The following 6 crystals of space group Cmcm that contain sulfur were calculated with r2SCAN in GPAW. The table gives their band gap and formation energy. Mean atomic masses are taken from the chemical formulas, not from the calculations.

| crystal | mean atomic mass (u) | band gap (eV) | formation energy (eV/atom) |
|---|---|---|---|
| Ag2S | 83 | 1.561 | −0.13 |
| CuAgS | 68 | 0.417 | −0.18 |
| RbCuS2 | 53 | 1.093 | −0.70 |
| CsCuS2 | 65 | 1.149 | −0.72 |
| CsRbPt3S4 | 104 | 1.738 | −0.89 |
| CsYHgS3 | 86 | 2.501 | −1.55 |

Across the table, CsYHgS3 is at the top end of the band gap range with 2.501 eV, and CuAgS is at the bottom end with 0.417 eV. Ranked by mean atomic mass, the crystals largely follow the same ranking in band gap, but the match is not exact. The tendency does not hold for CuAgS and RbCuS2. Although CuAgS has a higher mean atomic mass (68 u against 53 u), its band gap is smaller (0.417 eV against 1.093 eV). The 3 crystals that contain copper have a mean band gap of 0.886 eV, against 1.933 eV for the others.